The mean nearest-neighbour distance, surface energy, work function and band gap of films that contain phosphorus

Calculations with PBE in Quantum ESPRESSO supplied the mean nearest-neighbour distance, surface energy, work function and band gap of the 12 films that contain phosphorus shown in the table.

| crystal | crystal structure | film | mean nearest-neighbour distance (Å) | surface energy (J/m²) | work function (eV) | band gap (eV) |
|---|---|---|---|---|---|---|
| CaAgP(10-10) | P-62m | 6.1 Å | 2.686 | 0.98 | 2.9 | 0.0 |
| MnPBr(100) | Pca2_1 | 5.8 Å | 2.330 | 0.01 | 4.9 | 0.0 |
| HfP(001) | rock salt | 13.1 Å | 2.564 | 0.75 | 3.7 | 0.0 |
| WP2(010) | Cmc2_1 | 22.4 Å | 2.286 | 1.41 | 4.9 | 0.0 |
| LuScP2(110) | P4/mmm | 10.9 Å | 2.664 | 0.75 | 4.2 | 0.0 |
| GaP(0001) | R-3m | 19.3 Å | 2.325 | 1.44 | 4.6 | 0.0 |
| CaAg2P2(100) | I4/mmm | 6.3 Å | 2.559 | 0.75 | 3.9 | 0.0 |
| Nb4PBr(110) | P4mm | 4.8 Å | 2.582 | 0.99 | 4.1 | 0.0 |
| MoP2(010) | Cmc2_1 | 11.2 Å | 2.280 | 1.29 | 4.8 | 0.0 |
| AlP(0001) | R-3m | 13.2 Å | 2.356 | 1.44 | 4.4 | 0.0 |
| MnP(001) | Pnma | 11.7 Å | 2.271 | 1.95 | 4.9 | 0.0 |
| Zr2CoP(010) | P2_1/m | 3.6 Å | 2.372 | 1.93 | 3.5 | 0.0 |

Crystals with a larger mean nearest-neighbour distance generally have a smaller work function. Take LuScP2(110) and Zr2CoP(010). The mean nearest-neighbour distance of LuScP2(110) is larger, 2.664 Å against 2.372 Å, but its work function, 4.2 eV, is larger than that of Zr2CoP(010), 3.5 eV.

Likewise, MnPBr(100) and MoP2(010) do not follow the pattern. With 2.330 Å, MnPBr(100) has the larger mean nearest-neighbour distance of the two, compared with 2.280 Å for MoP2(010), yet the work function of MnPBr(100) (4.9 eV) is larger than that of MoP2(010) (4.8 eV). A close match in mean nearest-neighbour distance between AlP(0001) (2.356 Å) and Zr2CoP(010) (2.372 Å) does not extend to the work function, which is 4.4 eV and 3.5 eV respectively.